We tabulate the density, band gap and lattice parameter a for 11 crystals of space group P3m1 that contain fluorine. Every entry was calculated. The method is PBEsol, and the program is GPAW 26.7.0.

| crystal | density (g/cm³) | band gap (eV) | a (Å) |
|---|---|---|---|
| CsRbHfF6 | 5.148 | 7.275 | 6.2324 |
| CsKHfF6 | 4.786 | 7.205 | 6.1896 |
| CsRbZrF6 | 4.274 | 7.077 | 6.2360 |
| CsHfTlF6 | 6.370 | 5.782 | 6.2286 |
| CsRbSnF6 | 4.611 | 5.558 | 6.1799 |
| CsKSnF6 | 4.266 | 5.512 | 6.1216 |
| CsNaSnF6 | 4.085 | 5.270 | 6.1528 |
| CsTlSnF6 | 5.563 | 4.852 | 6.1585 |
| CsTiTlF6 | 5.171 | 4.067 | 6.0178 |
| Cu2IF | 6.077 | 0.000 | 4.0093 |
| Hg2AsF | 9.026 | 0.000 | 4.0685 |

The band gap mostly grows with the lattice parameter a. A few crystals may break this pattern. Compare CsTlSnF6 with CsKSnF6. The lattice parameter a is larger for CsTlSnF6, at 6.1585 Å against 6.1216 Å. The band gap of CsTlSnF6, 4.852 eV, is nevertheless smaller than that of CsKSnF6, 5.512 eV.